**Crystals that contain silicon: calculated elastic constant C33 and transverse speed of sound**

The table below lists the elastic constant C33 and transverse speed of sound of 10 crystals that contain silicon, calculated with CHGNet 0.3.0 in the chgnet package. Unlike the other columns, the mean atomic mass comes from the formula alone, not from the calculations.

```
crystal          C33 (GPa)  mean atomic mass (u)  transverse speed of sound (km/s)
WSi3Pb3O12 (R3)       57.9                 56.93                             1.195
WSi2 (P6_222)        201.7                 80.00                             1.390
WSi2 (P6_422)        206.6                 80.00                             1.540
Si2Ge (P3m1)          91.0                 42.93                             1.810
ZnSiP2 (I-42d)        66.2                 38.85                             2.134
MoSi2 (P6_222)       239.8                 50.71                             2.171
WSiO4 (P-42_1m)      452.1                 45.99                             3.227
Si3N4 (P6_3/m)       382.5                 20.04                             5.442
SiO2 (rutile)        484.7                 20.03                             5.972
SiO2 (P4_2/mnm)      484.7                 20.03                             6.027
```

Mean elastic constant C33: 369.9 GPa for the 4 crystals that contain oxygen, 198.0 GPa for all others. Where the elastic constant C33 is higher, the transverse speed of sound is usually higher too. The trend has exceptions. WSi2 (P6_222) has a higher elastic constant C33 than ZnSiP2 (201.7 GPa against 66.2 GPa), yet its transverse speed of sound, 1.390 km/s, is lower than that of ZnSiP2, 2.134 km/s.